## Minimum direct gap and formation energy for a set of crystals that contain sulfur

The table below gives the minimum direct gap and formation energy of 10 crystals that contain sulfur, calculated with WC in SIESTA 5.4.2.

\begin{tabular}{lrr}
\hline
crystal & minimum direct gap (eV) & formation energy (eV/atom) \\
\hline
Sr2CaS3 (P-3m1) & 2.9 & -2.4078 \\
Mg7Te5SeS (Cm) & 2.1 & -0.9696 \\
MgS3 (P-42\_1m) & 1.4 & -0.5810 \\
MgZn2Cd2S5 (R3m) & 1.6 & -0.8624 \\
PtS (P4\_2/mmc) & 0.2 & -0.4638 \\
Mg3Cd3Se2S4 (Cm) & 0.7 & -1.0581 \\
Li2Mg2CS (P4mm) & 1.2 & -0.3150 \\
CdPbS2 (P3m1) & 1.8 & -0.5107 \\
Mg5Cd3S8 (P222) & 2.4 & -1.2101 \\
CsInS2 (I4/mcm) & 2.1 & -1.0510 \\
\hline
\end{tabular}

At -0.3150 eV/atom, the formation energy of Li2Mg2CS is the highest in the table. That of Sr2CaS3, at -2.4078 eV/atom, is the lowest. The minimum direct gap and the formation energy tend to move in opposite directions: crystals with a larger minimum direct gap mostly show a lower formation energy. An exception can be seen in CdPbS2, whose minimum direct gap (1.8 eV) is larger than that of Mg3Cd3Se2S4 (0.7 eV), while its formation energy (-0.5107 eV/atom) is higher than that of Mg3Cd3Se2S4 (-1.0581 eV/atom).